**Calculated electron affinity and band gap of single layers that contain sulfur**

This section reports the electron affinity and band gap of 7 single layers that contain sulfur. The values were calculated with VASP, using HSEsol. These calculations start from structures relaxed with a different method, PBE+D3(BJ).

\begin{tabular}{lrr}
\hline
crystal & electron affinity (eV) & band gap (eV) \\
\hline
TaReS4 & 4.681 & 1.9 \\
In2S3 & 5.739 & 1.8 \\
Al2SeS & 3.880 & 2.8 \\
GaS & 3.623 & 3.3 \\
MoS2 & 4.002 & 2.4 \\
SnS2 & 5.051 & 2.3 \\
ScBiS3 & 4.221 & 2.8 \\
\hline
\end{tabular}

The smallest electron affinity was calculated for GaS, 3.623 eV, whereas In2S3 reaches the largest electron affinity in the set, 5.739 eV. An inverse relation between electron affinity and band gap is observed: a larger electron affinity mostly goes with a smaller band gap. Compare SnS2 and TaReS4: the electron affinity is larger for SnS2 (5.051 eV against 4.681 eV), whereas the band gap of SnS2 is larger (2.3 eV against 1.9 eV). This does not follow the tendency.